**Crystals that contain cadmium: minimum direct gap and mean nearest-neighbour distance**

For 14 crystals that contain cadmium, minimum direct gap and mean nearest-neighbour distance were calculated with VASP at the PBE+U level, and the results are collected below. As for the mean atomic mass, it is given by the formula rather than computed.

| crystal | structure | mean atomic mass (u) | minimum direct gap (eV) | mean nearest-neighbour distance (Å) |
|---|---|---|---|---|
| CdPb2SeS2 | P3m1 | 111.65 | 0.706 | 2.904 |
| ZnCdTe2 | P3m1 | 108.25 | 0.686 | 2.739 |
| Cd2TeS | P-4m2 | 96.12 | 0.446 | 2.671 |
| CdPbS2 | P3m1 | 95.93 | 1.886 | 2.643 |
| CdSe | zinc blende | 95.69 | 0.487 | 2.686 |
| CdGeP2 | I-42d | 61.75 | 0.600 | 2.424 |
| ZnCdO2 | P3m1 | 52.45 | 0.201 | 2.021 |
| ZnCdO2 | P-4m2 | 52.45 | 0.220 | 2.043 |
| CdF2 | rutile | 50.14 | 2.882 | 2.261 |
| Zn3CdO4 | P3m1 | 46.57 | 0.434 | 1.983 |
| ZnCdF4 | Cmmm | 42.30 | 3.673 | 2.045 |
| CaCdF4 | Cmmm | 38.08 | 4.487 | 2.266 |
| MgCdF4 | Cmmm | 35.45 | 4.339 | 2.061 |
| BeCdF4 | Cmmm | 32.90 | 4.008 | 1.829 |

The largest mean nearest-neighbour distance in the table belongs to CdPb2SeS2, at 2.904 Å, and the smallest to BeCdF4, at 1.829 Å. Looking across the table, mean nearest-neighbour distance and mean atomic mass tend to rise together, although the trend is not strict. The trend does not hold for CaCdF4 and ZnCdO2 (P3m1). Although CaCdF4 has the larger mean nearest-neighbour distance (2.266 Å against 2.021 Å), its mean atomic mass is lower: 38.08 u against 52.45 u. In the series BeCdF4 1.829 Å, MgCdF4 2.061 Å, CaCdF4 2.266 Å, where one element moves down its group, the mean nearest-neighbour distance rises at each step.